## Calculated volume per atom, formation energy and density for crystals of space group P3m1 that contain tellurium

Below, the volume per atom, formation energy and density are listed for 16 crystals of space group P3m1 that contain tellurium. These values were obtained from calculations with rVV10 in the unnamed code. The mean atomic mass in the table was not calculated but follows from the formula of each crystal.

```json
[
  {"crystal": "BiTeI", "volume per atom (Å³)": 39.12, "formation energy (eV/atom)": -0.5315, "density (g/cm³)": 6.558, "mean atomic mass (u)": 154},
  {"crystal": "SbTeI", "volume per atom (Å³)": 37.26, "formation energy (eV/atom)": -0.4229, "density (g/cm³)": 5.590, "mean atomic mass (u)": 125},
  {"crystal": "GaGeBi3Te7", "volume per atom (Å³)": 33.21, "formation energy (eV/atom)": -0.1726, "density (g/cm³)": 6.927, "mean atomic mass (u)": 139},
  {"crystal": "ScSn2SbTe5", "volume per atom (Å³)": 32.98, "formation energy (eV/atom)": -0.4828, "density (g/cm³)": 5.830, "mean atomic mass (u)": 116},
  {"crystal": "AsTeI", "volume per atom (Å³)": 32.87, "formation energy (eV/atom)": -0.3060, "density (g/cm³)": 5.547, "mean atomic mass (u)": 110},
  {"crystal": "NbSnTe4", "volume per atom (Å³)": 31.22, "formation energy (eV/atom)": -0.1483, "density (g/cm³)": 6.400, "mean atomic mass (u)": 120},
  {"crystal": "In5SbTe7Se2", "volume per atom (Å³)": 31.22, "formation energy (eV/atom)": -0.2478, "density (g/cm³)": 6.194, "mean atomic mass (u)": 116},
  {"crystal": "WSnTe4", "volume per atom (Å³)": 30.30, "formation energy (eV/atom)": 0.1595, "density (g/cm³)": 7.427, "mean atomic mass (u)": 135},
  {"crystal": "Sn3Te2Se4", "volume per atom (Å³)": 28.94, "formation energy (eV/atom)": -0.2046, "density (g/cm³)": 5.911, "mean atomic mass (u)": 103},
  {"crystal": "W2Sn2Te3SeS4", "volume per atom (Å³)": 24.88, "formation energy (eV/atom)": -0.1936, "density (g/cm³)": 6.646, "mean atomic mass (u)": 100},
  {"crystal": "TiTeS", "volume per atom (Å³)": 23.90, "formation energy (eV/atom)": -1.0362, "density (g/cm³)": 4.807, "mean atomic mass (u)": 69},
  {"crystal": "Nb2WTe2Se2S2", "volume per atom (Å³)": 23.41, "formation energy (eV/atom)": -0.5870, "density (g/cm³)": 6.674, "mean atomic mass (u)": 94},
  {"crystal": "V2Sn2TeSeS6", "volume per atom (Å³)": 22.79, "formation energy (eV/atom)": -0.5666, "density (g/cm³)": 4.482, "mean atomic mass (u)": 62},
  {"crystal": "WMo2Te2Se2S2", "volume per atom (Å³)": 22.50, "formation energy (eV/atom)": -0.4922, "density (g/cm³)": 6.995, "mean atomic mass (u)": 95},
  {"crystal": "Ti3WTeSe5S2", "volume per atom (Å³)": 22.38, "formation energy (eV/atom)": -0.8515, "density (g/cm³)": 5.652, "mean atomic mass (u)": 76},
  {"crystal": "Re2WTe2Se2S2", "volume per atom (Å³)": 21.95, "formation energy (eV/atom)": -0.1578, "density (g/cm³)": 8.687, "mean atomic mass (u)": 115}
]
```

The mean atomic mass and the volume per atom broadly rise together: the crystals with a higher mean atomic mass mostly have a larger volume per atom. This does not hold for Re2WTe2Se2S2 and TiTeS. The mean atomic mass of Re2WTe2Se2S2 is higher (115 u against 69 u), but its volume per atom is smaller, at 21.95 Å³ against 23.90 Å³. A mean volume per atom of 23.12 Å³ is found for the 7 crystals that contain sulfur, compared with 33.01 Å³ for the rest.